**A look at crystals with the rutile structure through their volume per atom, minimum direct gap and lattice parameter c**

None of the numbers in this table were measured. They are the volume per atom, minimum direct gap and lattice parameter c of 7 crystals with the rutile structure, computed with WC in GPAW 26.7.0.

| crystal | volume per atom (Å³) | minimum direct gap (eV) | c (Å) |
|---|---|---|---|
| CaI2 | 41.289 | 3.2 | 4.61 |
| CaCl2 | 27.886 | 5.3 | 4.15 |
| CdCl2 | 24.853 | 2.5 | 3.89 |
| MgCl2 | 21.656 | 4.6 | 3.71 |
| HfO2 | 12.542 | 3.8 | 3.22 |
| MgF2 | 10.937 | 7.0 | 3.06 |
| SiO2 | 7.953 | 5.2 | 2.69 |

The largest volume per atom belongs to CaI2 (41.289 Å³), while SiO2 has the smallest (7.953 Å³). The order of the crystals by volume per atom is identical to their order by lattice parameter c, without a single exception.